PBE calculations performed in GPAW provide the densities of states near the Fermi level of the 11 crystals of space group P-4m2 collected here. Of the quantities in the table, the mean atomic mass alone is fixed by the formula and is not a calculated result.

| crystal | mean atomic mass (u) | DOS within 0.2 eV of the Fermi level (states/eV per atom) |
|---|---|---|
| SnPb3 | 185.08 | 0.247 |
| GePb3 | 173.56 | 0.302 |
| Ca3Hf3Al2C2 | 73.37 | 0.338 |
| Sc3Ta3Cd2 | 112.82 | 0.773 |
| Ca2FeMoBi4 | 133.48 | 0.633 |
| LuAlSnC2 | 68.94 | 0.492 |
| Ge3C | 57.48 | 0.110 |
| SiPb3 | 162.42 | 0.292 |
| Zr2Mn3Fe3N2 | 54.28 | 0.628 |
| Fe3Pd3Pt2 | 109.62 | 0.873 |
| Ba3Hf3Al2P2 | 106.34 | 1.503 |

Within this set, the mean atomic mass gives no useful indication of the density of states near the Fermi level. Separating the 3 crystals that contain lead from the others gives mean densities of states near the Fermi level of 0.280 states/eV per atom and 0.669 states/eV per atom, respectively.